## Crystals that contain magnesium: elastic constant C12, Young's modulus, elastic constant C11 and minimum optical phonon frequency

What follows are calculated elastic constant C12, Young's modulus, elastic constant C11 and minimum optical phonon frequency for 10 crystals that contain magnesium. I did the calculations in Quantum ESPRESSO 7.5 at the PBEsol level.

```
crystal                C12 (GPa)  Young's modulus (GPa)  C11 (GPa)  min. optical phonon at Γ (cm⁻¹)
LiMgN (half-Heusler)          20                  199.4     268.51                            442.3
CaMgO2 (R-3m)                 81                  213.1     241.45                            208.3
Mg4N (Pm-3m)                  46                  101.0      99.80                            206.2
MgCuO2 (P-4m2)               185                  112.7     262.24                            197.7
MgNiAs (half-Heusler)         74                  111.4     158.23                            175.4
MgZrAlIr (F-43m)             128                  169.2     193.15                            150.5
MgZn3Se4 (I-42m)              51                   62.9      80.15                             67.0
Mg2AuAs (Heusler)             47                   89.5     134.71                             47.1
MgHgS2 (P3m1)                 51                   43.8      82.27                             44.3
Ba2MgWS6 (Fm-3m)              51                   68.0     101.91                            −88.0
```

The spread in minimum optical phonon frequency is set by LiMgN, at 442.3 cm⁻¹, and Ba2MgWS6, at −88.0 cm⁻¹. As far as I can see, Young's modulus and minimum optical phonon frequency tend to rise together here. One case that goes against this is MgZrAlIr and Mg4N: MgZrAlIr has the higher Young's modulus of the two (169.2 GPa against 101.0 GPa), yet its minimum optical phonon frequency of 150.5 cm⁻¹ is lower than the 206.2 cm⁻¹ of Mg4N.

In the phonon table, I've written imaginary frequencies as negative numbers. Any negative entry therefore means the structure is not stable in this form.